# Density, mean nearest-neighbour distance and degree of spin polarisation near the Fermi level in crystals that contain vanadium

For 9 crystals that contain vanadium, the table gives the density, mean nearest-neighbour distance and degree of spin polarisation near the Fermi level as calculated with PBEsol in CP2K.

```
crystal,structure,density (g/cm³),mean nearest-neighbour distance (Å),degree of spin polarisation (%)
HfVN2,R3m,8.505,1.989,46.2
Ba2VSiO6,P4/mmm,6.395,2.059,100.0
Ba2ZrVO6,P4/mmm,6.295,2.163,98.5
VCuBr2F,P2/m,4.952,2.300,99.8
VPbSbN,P3m1,8.043,2.315,24.6
VNiSi,half-Heusler,5.714,2.351,82.9
HfVSe4,Cmmm,6.519,2.512,80.6
VPt3,Cu3Au type,18.193,2.738,71.5
VPb3,Pm-3n,10.329,3.090,25.7
```

The density and the degree of spin polarisation near the Fermi level mostly move in opposite directions in this table. Compare VPt3 and VPbSbN. The density of VPt3 is higher, 18.193 g/cm³ against 8.043 g/cm³, but its degree of spin polarisation near the Fermi level is higher: 71.5 % against 24.6 %. Ba2VSiO6 has the highest degree of spin polarisation near the Fermi level in the table, 100.0 %, and VPbSbN has the lowest degree of spin polarisation near the Fermi level, 24.6 %.

Keep in mind that calculations like these do not reveal whether the crystals can all be made. Some of them exist only on paper.